Each row of the table is one of 10 films with (100) faces. The columns give the surface energy, minimum direct gap and ionisation energy. All entries were obtained with PBEsol in VASP.

```
crystal          crystal structure    film  surface energy (J/m²)  minimum direct gap (eV)  ionisation energy (eV)
YSc4N5(100)                   C2/m  18.6 Å                  3.082                    0.267                    3.85
ZnSiO3(100)                   C2/m  11.8 Å                  1.727                    1.511                    6.42
TiO2(100)                     Pbcn   4.5 Å                  1.230                    3.119                    7.90
MgZn3O4(100)                  Imm2   5.2 Å                  1.210                    1.323                    5.39
ZrTiO4(100)                   Pmma   3.9 Å                  0.705                    3.171                    7.14
AlInP2(100)                 Pmn2_1   4.0 Å                  0.642                    2.123                    5.83
Ga3Sb2As(100)                 Imm2   8.4 Å                  0.575                    0.826                    4.68
NaZnSb(100)                 P4/nmm   4.4 Å                  0.408                    0.502                    3.34
LiGaS2(100)                 Pmn2_1  13.3 Å                  0.382                    2.355                    6.04
Mg2HgTe2Se(100)               Imm2   9.0 Å                  0.287                    1.485                    5.49
```

- The surface energy ranges from 0.287 J/m² for Mg2HgTe2Se(100) to 3.082 J/m² for YSc4N5(100).
- The surface energy and the ionisation energy show no clear relation in this table.
- The surface energy is almost equal for TiO2(100) and MgZn3O4(100), at 1.230 J/m² and 1.210 J/m². The ionisation energy is not. It is 7.90 eV for TiO2(100) and 5.39 eV for MgZn3O4(100).